Values of volumes per atom for 8 crystals that contain gallium are given below. They were calculated with GPAW at the PBE+U level. The atomic mass column is taken from the formula. It was not calculated.

| crystal | structure | mean atomic mass (u) | volume per atom (Å³) |
|---|---|---|---|
| GaCuSe2 | P6_3/mmc | 72.8 | 23.728 |
| GaCuS2 | P6_3/mmc | 49.3 | 20.104 |
| GaCuSeO | P3m1 | 57.1 | 17.014 |
| GaCuSO | P3m1 | 45.3 | 15.757 |
| AlGaHg2O4 | P-3m1 | 70.2 | 13.241 |
| GaCuO2 | P6_3/mmc | 41.3 | 11.607 |
| AlGaCu2O4 | P2/m | 36.0 | 11.007 |
| AlGaCu2O4 | P-3m1 | 36.0 | 10.989 |

In most cases, the crystal with the higher mean atomic mass also has the larger volume per atom. Compare AlGaHg2O4 with GaCuS2. The mean atomic mass is 70.2 u for AlGaHg2O4 and 49.3 u for GaCuS2. The volume per atom is 13.241 Å³ for AlGaHg2O4 and 20.104 Å³ for GaCuS2, so AlGaHg2O4 has the smaller volume per atom despite its higher mean atomic mass. The volume per atom grows at each step down the group in the series GaCuO2 11.607 Å³, GaCuS2 20.104 Å³, GaCuSe2 23.728 Å³.